**Calculated maximum zone-centre phonon frequency without LO shift, minimum optical phonon frequency and volume per atom of crystals that contain scandium**

The data cover 15 crystals that contain scandium. Their maximum zone-centre phonon frequency without LO shift, minimum optical phonon frequency and volume per atom were computed in MACE 0.3.16 at the MACE-MPA-0 level.

| crystal | structure | max. phonon at Γ, no LO shift (cm⁻¹) | min. optical phonon at Γ (cm⁻¹) | volume per atom (Å³) |
|---|---|---|---|---|
| Sc2Ni3Ru3C2 | P-4m2 | 556 | −41.02 | 12.613 |
| Sc2SnPbO6 | P4/mmm | 660 | −286.00 | 14.802 |
| SrSc2ZrO6 | Pmc2_1 | 649 | 99.97 | 12.586 |
| YScTa2O8 | I-4 | 781 | 58.84 | 12.051 |
| Sc2Si3N4O3 | P-42_1m | 1055 | −121.61 | 11.405 |
| ScAl4Ga3N8 | Cm | 761 | 104.46 | 11.508 |
| ScVAlAs | Pmn2_1 | 321 | 83.39 | 16.698 |
| Sc2Sn2O7 | Fd-3m | 751 | 32.03 | 12.102 |
| ScInN2 | Pmn2_1 | 589 | 93.69 | 15.421 |
| MgSc2Al | Heusler | 262 | 193.67 | 21.093 |
| Ca3Sc2HfO9 | P-3m1 | 770 | −191.73 | 13.859 |
| Y2ScInN4 | I-4m2 | 477 | −49.34 | 13.507 |
| LuSc3O6 | R3 | 608 | 152.76 | 12.344 |
| Sc2GaCo | P4/mmm | 218 | 115.77 | 17.000 |
| ScCu2PS2 | I4/mmm | 324 | 17.05 | 18.354 |

As a rule, a larger volume per atom comes with a lower maximum zone-centre phonon frequency without LO shift. The trend is clear but not strict. Ca3Sc2HfO9 and LuSc3O6 form an exception. The volume per atom of Ca3Sc2HfO9 is 13.859 Å³, against 12.344 Å³ for LuSc3O6. The maximum zone-centre phonon frequency without LO shift of Ca3Sc2HfO9 is 770 cm⁻¹, which is higher than the 608 cm⁻¹ of LuSc3O6. MgSc2Al has the largest volume per atom, with 21.093 Å³. Sc2Si3N4O3 has the smallest, with 11.405 Å³. Some phonon frequencies in the table may be negative. These are imaginary frequencies. Their presence means that the structure is unstable in the form given.